Crystals that contain magnesium: formation energy and minimum optical phonon frequency

This table collects calculated formation energy and minimum optical phonon frequency for 13 crystals that contain magnesium, obtained with MACE-MPA-0 in MACE 0.3.16.

```json
[
  {"crystal": "NaMg14Ta", "structure": "P-6m2", "formation energy (eV/atom)": 0.14, "min. optical phonon at Γ (cm⁻¹)": 67.4},
  {"crystal": "LiMgH2", "structure": "P4/mmm", "formation energy (eV/atom)": -0.06, "min. optical phonon at Γ (cm⁻¹)": -286.8},
  {"crystal": "Na2MgSn", "structure": "P6_3/mmc", "formation energy (eV/atom)": -0.20, "min. optical phonon at Γ (cm⁻¹)": 46.1},
  {"crystal": "Mg2SbBr", "structure": "R-3m", "formation energy (eV/atom)": -0.71, "min. optical phonon at Γ (cm⁻¹)": -46.3},
  {"crystal": "MgScPtSi", "structure": "P6_3mc", "formation energy (eV/atom)": -0.76, "min. optical phonon at Γ (cm⁻¹)": 77.5},
  {"crystal": "NaMgHBr2", "structure": "Pmmm", "formation energy (eV/atom)": -1.16, "min. optical phonon at Γ (cm⁻¹)": 56.5},
  {"crystal": "Mg6TeSe3S2", "structure": "P3m1", "formation energy (eV/atom)": -1.23, "min. optical phonon at Γ (cm⁻¹)": 29.5},
  {"crystal": "MgSnBi2O6", "structure": "P4/mmm", "formation energy (eV/atom)": -1.56, "min. optical phonon at Γ (cm⁻¹)": -227.8},
  {"crystal": "Mg2ZnCdO4", "structure": "Amm2", "formation energy (eV/atom)": -2.02, "min. optical phonon at Γ (cm⁻¹)": 51.1},
  {"crystal": "YMgNO", "structure": "P4/mmm", "formation energy (eV/atom)": -2.12, "min. optical phonon at Γ (cm⁻¹)": -112.1},
  {"crystal": "Mg4SiSnO8", "structure": "P2/m", "formation energy (eV/atom)": -2.56, "min. optical phonon at Γ (cm⁻¹)": 118.7},
  {"crystal": "Mg2ZrHfO6", "structure": "Fm-3m", "formation energy (eV/atom)": -2.66, "min. optical phonon at Γ (cm⁻¹)": -310.1},
  {"crystal": "Mg2HfSnO6", "structure": "R3", "formation energy (eV/atom)": -2.76, "min. optical phonon at Γ (cm⁻¹)": 133.8}
]
```

The minimum optical phonon frequency of Mg2HfSnO6, 133.8 cm⁻¹, is the highest value in the table, and that of Mg2ZrHfO6, -310.1 cm⁻¹, is the lowest. The formation energy does not follow the minimum optical phonon frequency in any clear way for these crystals.

A negative entry in this phonon table represents an imaginary frequency. Where one appears, the structure cannot be stable in the given form.